Below you'll find band gap and effective electron mass of 6 crystals that contain oxygen, as calculated with WC in SIESTA. The crystal structures had been relaxed with r2SCAN before these calculations. Keep in mind that the mean atomic mass is simply worked out from the formula.

<table>
<tr><th>crystal</th><th>structure</th><th>mean atomic mass (u)</th><th>band gap (eV)</th><th>electron mass (mₑ)</th></tr>
<tr><td>KAlSiO4</td><td>P6_3</td><td>23</td><td>4.715</td><td>0.49</td></tr>
<tr><td>ZnCdSiGeO6</td><td>R3</td><td>37</td><td>2.424</td><td>0.25</td></tr>
<tr><td>ScGe3H3O6</td><td>R3m</td><td>28</td><td>1.870</td><td>0.86</td></tr>
<tr><td>Li2TaNbO6</td><td>Fm-3m</td><td>38</td><td>1.831</td><td>0.38</td></tr>
<tr><td>SiPbO3</td><td>Amm2</td><td>57</td><td>1.308</td><td>0.22</td></tr>
<tr><td>WO3</td><td>P4/ncc</td><td>58</td><td>1.009</td><td>0.25</td></tr>
</table>

The largest band gap in the table belongs to KAlSiO4 at 4.715 eV, and the smallest to WO3 at 1.009 eV. Mostly, the crystals with a higher mean atomic mass show a smaller band gap. Compare ZnCdSiGeO6 with ScGe3H3O6: ZnCdSiGeO6 has the higher mean atomic mass, 37 u against 28 u, while its band gap of 2.424 eV is larger than the 1.870 eV of ScGe3H3O6. Mean band gap: 2.816 eV for the 3 crystals that contain silicon, 1.570 eV for all the others.